Calculations with PBEsol in GPAW were carried out for 6 crystals of space group C2/m that contain selenium. The table lists the resulting minimum direct gaps. Before these calculations, all structures were relaxed with PBE. No calculation was needed for the mean atomic mass, which followed from the formula.

```
crystal     minimum direct gap (eV)  mean atomic mass (u)
Pb6SeS5                         0.3                 123.5
LuAlSe3                         1.4                  87.8
Na2MgSnSe4                      0.3                  63.1
Mg5Te3Se2                       0.9                  66.2
Pb3SeS2                         0.4                 127.4
Li5TaSe5                        0.5                  55.5
```

No clear relation between the mean atomic mass and the minimum direct gap was found in this table.